**A comparison of formation energy, mean nearest-neighbour distance and density of states near the Fermi level among crystals of space group P6/mmm**

The table below lists the formation energy, mean nearest-neighbour distance and density of states near the Fermi level of 9 crystals of space group P6/mmm, calculated with LAK in VASP. Keep in mind that the mean atomic mass is taken from the formula and is not an output of the calculations.

| crystal | mean atomic mass (u) | formation energy (eV/atom) | mean nearest-neighbour distance (Å) | DOS within 0.2 eV of the Fermi level (states/eV per atom) |
|---|---|---|---|---|
| CaSi2 | 32.08 | -0.194 | 2.603 | 0.458 |
| YB2 | 36.84 | -0.574 | 2.184 | 0.272 |
| ScB2 | 22.19 | -0.850 | 2.062 | 0.273 |
| ZrNbB4 | 37.90 | -0.861 | 2.052 | 0.238 |
| HfNbB4 | 52.44 | -0.864 | 2.040 | 0.234 |
| ScNbB4 | 30.18 | -0.885 | 2.032 | 0.154 |
| MgB2 | 15.31 | -0.145 | 2.008 | 0.213 |
| TiNbB4 | 30.67 | -0.895 | 1.998 | 0.246 |
| TiB2 | 23.16 | -1.075 | 1.966 | 0.140 |

The mean nearest-neighbour distance ranges from 1.966 Å for TiB2 to 2.603 Å for CaSi2. Sorting the table by mean nearest-neighbour distance shows the density of states near the Fermi level mostly increasing along with it.

HfNbB4 goes against the trend when set beside TiNbB4. Its mean nearest-neighbour distance is larger, 2.040 Å against 1.998 Å, while its density of states near the Fermi level is lower, 0.234 states/eV per atom against 0.246 states/eV per atom. In TiNbB4 1.998 Å, ZrNbB4 2.052 Å, HfNbB4 2.040 Å, only one element changes down a group, yet the mean nearest-neighbour distance neither rises nor falls throughout.